Below are 10 crystals of space group P3m1. For each, volume per atom and elastic constant C44 were computed with PBEsol in Quantum ESPRESSO 7.5.

```
crystal      volume per atom (Å³)  C44 (GPa)
Ga2In4As3P3                24.979         28
MgZnSe2                    24.185         15
AlGa2SbP2                  22.878         35
InBSbP                     21.403         34
Al3AsP2                    21.222         39
MgSiSbN                    19.553         12
Ga2BP3                     17.165         59
AlCuAg                     14.500         38
MgHgO2                     14.374          9
ZrGeC2                     14.082         36
```

At the top for elastic constant C44 stands Ga2BP3, with 59 GPa. At the bottom stands MgHgO2, with 9 GPa. The elastic constant C44 does not follow the volume per atom in any clear way. Split the table. The 3 crystals that contain magnesium average 12 GPa in elastic constant C44, the remaining ones 38 GPa.

A calculation like this says nothing about synthesis. Some of these crystals exist only on paper.